Shear modulus, bulk modulus and Debye temperature, crystals of three elements

Below are shear modulus, bulk modulus and Debye temperature of 13 crystals of three elements. All values were calculated with SevenNet-0 in SevenNet.

```
crystal	shear modulus (GPa)	bulk modulus (GPa)	elastic Debye temperature (K)
Sc2Os2O7 (Fd-3m)	71	207	451
TiMoSi (P-62m)	48	168	374
Co3Ni3Cu2 (P4mm)	54	163	368
Be2AlNi3 (P-3m1)	33	186	362
CdSnO3 (R32)	45	144	359
AlCoRh (Pmmm)	34	136	307
WSiGe (Pmmn)	51	176	299
CoNi4Si10 (R-3m)	20	150	294
GdY2Fe9 (R3m)	35	89	288
InCu4Ag (F-43m)	27	117	240
TaNiSi (half-Heusler)	30	159	237
Pd2SiGe (Pmn2_1)	25	130	234
VFeSb (half-Heusler)	17	120	195
```

On the whole, Debye temperature follows shear modulus: the higher the shear modulus, the higher the Debye temperature, with exceptions. One exception: the shear modulus of WSiGe is higher than that of Be2AlNi3, 51 GPa against 33 GPa, yet its Debye temperature, 299 K, is lower than 362 K. The highest Debye temperature belongs to Sc2Os2O7 (451 K), the lowest Debye temperature to VFeSb (195 K).